In this section we turn to 17 crystals that contain phosphorus, whose minimum direct gaps were calculated with LDA using VASP and are set out in the table below. The crystal structures used here had been relaxed beforehand with PBEsol. Of the quantities in the table, only the mean atomic mass is not a calculated result, being given by the formula of each crystal.

```
crystal            minimum direct gap (eV)  mean atomic mass (u)
Al2In5As6P (Imm2)                     0.15                    79
AlIn2AsP2 (P3m1)                      0.56                    66
In5BP6 (Cm)                           0.51                    64
Ga3AsP2 (I-4m2)                       1.18                    58
Al3InAs3P (Pm)                        1.15                    56
AlGaIn2P4 (Cm)                        0.86                    56
Al4SbAs2P (Cm)                        0.95                    51
HfP2S6 (Fdd2)                         2.24                    48
Al6As5P (Cm)                          1.58                    47
Al5As4P (Imm2)                        1.32                    47
BaSnP2O8 (C2/m)                       3.98                    37
TiP2S6 (Fdd2)                         1.36                    34
Al6GaP7 (R3m)                         2.05                    32
AlPS4 (I-4)                           2.42                    31
Ca3AsPO8 (R3m)                        4.22                    27
NaPN2 (I-42d)                         4.77                    20
AlPO4 (P2_1)                          5.36                    20
```

The mean atomic mass and the minimum direct gap tend to run in opposite directions: where the mean atomic mass is higher, the minimum direct gap is mostly smaller. A departure from this tendency is seen for HfP2S6 and TiP2S6. Of the two, HfP2S6 has the higher mean atomic mass, 48 u compared with 34 u, whereas its minimum direct gap, 2.24 eV, is larger than the 1.36 eV of TiP2S6.

Among the 3 crystals that contain oxygen, the minimum direct gap is 4.52 eV on average, while the remaining crystals give a mean of 1.51 eV. The minimum direct gaps range from 0.15 eV for Al2In5As6P up to 5.36 eV for AlPO4.